### Films that contain tin: mean nearest-neighbour distance and ionisation energy

The table lists the mean nearest-neighbour distance and ionisation energy of 8 films that contain tin. All values were calculated with PBEsol in VASP 6.6.1.

<table>
<tr><th>crystal</th><th>crystal structure</th><th>film</th><th>mean nearest-neighbour distance (Å)</th><th>ionisation energy (eV)</th></tr>
<tr><td>Ge3Sn2Te5(11-20)</td><td>–</td><td>10 Å, Sn at the surface</td><td>2.83</td><td>4.219</td></tr>
<tr><td>SnPb4Se3S2(11-20)</td><td>R-3m</td><td>8.5 Å</td><td>2.75</td><td>4.428</td></tr>
<tr><td>Sn2SeS(110)</td><td>–</td><td>8 Å, S at the surface</td><td>2.71</td><td>4.540</td></tr>
<tr><td>BaAg2SnSe4(010)</td><td>I222</td><td>11.1 Å</td><td>2.62</td><td>5.106</td></tr>
<tr><td>Cs2SnBr6(111)</td><td>Fm-3m</td><td>18.7 Å</td><td>2.88</td><td>6.240</td></tr>
<tr><td>Mg2SnO4(100)</td><td>Pbam</td><td>7.8 Å</td><td>2.00</td><td>6.540</td></tr>
<tr><td>ZnSi2SnO6(001)</td><td>C2/c</td><td>5.1 Å</td><td>1.70</td><td>6.810</td></tr>
<tr><td>ZnSnO3(0001)</td><td>R-3</td><td>14.0 Å</td><td>2.00</td><td>6.929</td></tr>
</table>

The ionisation energy ranged from 4.219 eV for Ge3Sn2Te5(11-20) to 6.929 eV for ZnSnO3(0001). A higher ionisation energy tended to go with a smaller mean nearest-neighbour distance in this table. An example that did not follow was Cs2SnBr6(111) against SnPb4Se3S2(11-20). The ionisation energy was 6.240 eV for Cs2SnBr6(111) and 4.428 eV for SnPb4Se3S2(11-20), yet the mean nearest-neighbour distance of Cs2SnBr6(111) (2.88 Å) was larger than that of SnPb4Se3S2(11-20) (2.75 Å). Of the crystals in the table, 3 contain oxygen. Their mean ionisation energy was 6.760 eV, against 4.907 eV for the others.